## Electron affinity and mean nearest-neighbour distance of films that contain tin

For this exercise we take 8 films that contain tin and tabulate their electron affinity and mean nearest-neighbour distance, values that were calculated with PBEsol using Quantum ESPRESSO 7.5.

| crystal | crystal structure | film | electron affinity (eV) | mean nearest-neighbour distance (Å) |
|---|---|---|---|---|
| Mg2Sn(111) | antifluorite | 15.6 Å | 3.170 | 2.8771 |
| Sn4PbSe5(110) | I4/mmm | 12.0 Å | 3.697 | 2.8022 |
| Ge2SnTe2Se(11-20) | P3m1 | 4.2 Å | 3.972 | 2.6841 |
| SnS2(001) | Fd-3m | 10.4 Å | 5.131 | 2.5250 |
| Cd2SnO4(010) | Pbam | 14.9 Å | 5.385 | 2.1124 |
| SnO2(100) | rutile | 4.8 Å | 6.255 | 2.0193 |
| SrMoSnO6(11-20) | P312 | 5.3 Å | 5.528 | 1.9184 |
| SnSiO4(010) | – | 9 Å, O at the surface | 5.812 | 1.7873 |

The mean nearest-neighbour distance is largest for Mg2Sn(111), at 2.8771 Å, and smallest for SnSiO4(010), at 1.7873 Å. There is a general tendency for the mean nearest-neighbour distance to be smaller in crystals whose electron affinity is larger, even if not every pair follows it. SnO2(100) and SrMoSnO6(11-20) go against this tendency. SnO2(100) has the larger electron affinity (6.255 eV against 5.528 eV), yet its mean nearest-neighbour distance is larger: 2.0193 Å against 1.9184 Å.